**Computed lattice parameter a, formation energy and minimum optical phonon frequency, crystals of space group P4mm that contain nitrogen**

The table lists the lattice parameter a, formation energy and minimum optical phonon frequency of 10 crystals of space group P4mm that contain nitrogen, calculated with PET-OMAD-S in UPET. Unlike the other columns, the mean atomic mass is fixed by the formula alone.

| crystal | a (Å) | formation energy (eV/atom) | min. optical phonon at Γ (cm⁻¹) | mean atomic mass (u) |
|---|---|---|---|---|
| Nb2V2CN3 | 3.015 | −0.9958 | 67.73 | 42.7 |
| Ti2Nb2CN3 | 3.063 | −1.4132 | 143.19 | 41.9 |
| Hf2TiMoN4 | 3.112 | −1.5152 | −56.24 | 69.6 |
| Zr2Nb2CN3 | 3.170 | −1.4328 | 113.78 | 52.8 |
| ScAlIn2N4 | 3.175 | −0.6629 | −155.01 | 44.7 |
| Li2PbBiN | 3.337 | −0.0344 | −82.39 | 88.8 |
| Y2ScInN4 | 3.355 | −1.3758 | 83.95 | 49.2 |
| Y3In2BN6 | 3.444 | −0.6153 | −487.05 | 49.3 |
| Ti2ZnN2 | 3.869 | −0.9335 | 54.74 | 37.8 |
| Hf2HgN2 | 4.213 | −0.9034 | −34.27 | 117.1 |

The formation energy and the minimum optical phonon frequency tend to move in opposite directions. Where the formation energy is higher, the minimum optical phonon frequency is mostly lower. The tendency does not hold for Nb2V2CN3 and Hf2TiMoN4. Although Nb2V2CN3 has the higher formation energy, −0.9958 eV/atom against −1.5152 eV/atom, its minimum optical phonon frequency of 67.73 cm⁻¹ is higher than the −56.24 cm⁻¹ of Hf2TiMoN4. The extremes of minimum optical phonon frequency are 143.19 cm⁻¹ for Ti2Nb2CN3 and −487.05 cm⁻¹ for Y3In2BN6.

The table reports imaginary phonon frequencies as negative values. Any negative value therefore marks the structure as unstable in the form considered.